The table lists density of states near the Fermi level, outward shift of the neighbours and maximum shift of a host atom for 11 point defects in crystals that contain tantalum, calculated with r2SCAN in VASP 6.6.1.

| crystal | crystal structure | defect | DOS within 0.4 eV of the Fermi level (states/eV per atom) | mean outward shift of neighbours (Å) | max. shift of a host atom (Å) |
|---|---|---|---|---|---|
| TaMoC2 | P-6m2 | Ta-on-Mo antisite, cell of 36 atoms | 0.54 | 0.03 | 0.04 |
| Ta2NbIr | Heusler | Ir vacancy, cell of 31 atoms | 0.52 | -0.05 | 0.05 |
| TaNbW5Mo | R3m | W-on-Ta antisite, cell of 32 atoms | 0.40 | -0.02 | 0.02 |
| TaWMo | I4mm | Mo-on-Ta antisite, cell of 27 atoms | 0.38 | -0.02 | 0.02 |
| TiTaCN | R3m | N vacancy, cell of 27 atoms | 0.35 | 0.05 | 0.08 |
| TaSiC2 | R3m | Ta-on-Si antisite, cell of 28 atoms | 0.31 | 0.14 | 0.18 |
| TaS2 | – | S vacancy, sheet, cell of 35 atoms | 0.29 | 0.46 | 0.47 |
| TaNb2C3 | I4/mmm | C-on-Nb antisite, cell of 30 atoms | 0.27 | 0.04 | 0.13 |
| Ta2WMoN4 | P3m1 | Ta-on-Mo antisite, cell of 32 atoms | 0.27 | -0.01 | 0.04 |
| HfTaC2 | P4/mmm | C vacancy (next to 4 Hf and 2 Ta), cell of 31 atoms | 0.25 | 0.08 | 0.14 |
| TaN | WC type | N vacancy, cell of 35 atoms | 0.21 | 0.01 | 0.01 |

The maximum shift of a host atom ranges from 0.01 Å for the N vacancy in TaN to 0.47 Å for the S vacancy in TaS2. As a rule, though not without exceptions, a crystal with a larger outward shift of the neighbours also has a larger maximum shift of a host atom. The comparison between the N vacancy in TaN and the Ir vacancy in Ta2NbIr breaks the pattern. The outward shift of the neighbours is 0.01 Å for the N vacancy in TaN and -0.05 Å for the Ir vacancy in Ta2NbIr, but the maximum shift of a host atom of the N vacancy in TaN, 0.01 Å, is smaller than the 0.05 Å found for the Ir vacancy in Ta2NbIr. Of the entries, 4 contain molybdenum. Their maximum shift of a host atom averages 0.03 Å, that of the others 0.15 Å.